This table collects density and mean nearest-neighbour distance for 7 crystals that contain phosphorus, each calculated with PET-OMAD-S in UPET.

| crystal | structure | density (g/cm³) | mean nearest-neighbour distance (Å) |
|---|---|---|---|
| Al2Ga2Sb3P | P-4m2 | 4.62 | 2.56 |
| ZrMoP2 | Imm2 | 6.49 | 2.50 |
| Zn3AlAs2P | P-6m2 | 4.96 | 2.44 |
| NbP | zinc blende | 4.87 | 2.39 |
| Al3Ga2InP6 | Cm | 3.41 | 2.37 |
| Al2Ga3InP6 | P1 | 3.71 | 2.37 |
| Mg2AsP7 | P1 | 2.87 | 2.28 |

The density is highest for ZrMoP2 and lowest for Mg2AsP7, at 6.49 g/cm³ and 2.87 g/cm³ respectively. Crystals with a higher density mostly have a larger mean nearest-neighbour distance as well. Compare Zn3AlAs2P with Al2Ga2Sb3P. Zn3AlAs2P has the higher density, 4.96 g/cm³ against 4.62 g/cm³, and still its mean nearest-neighbour distance of 2.44 Å is smaller than the 2.56 Å of Al2Ga2Sb3P.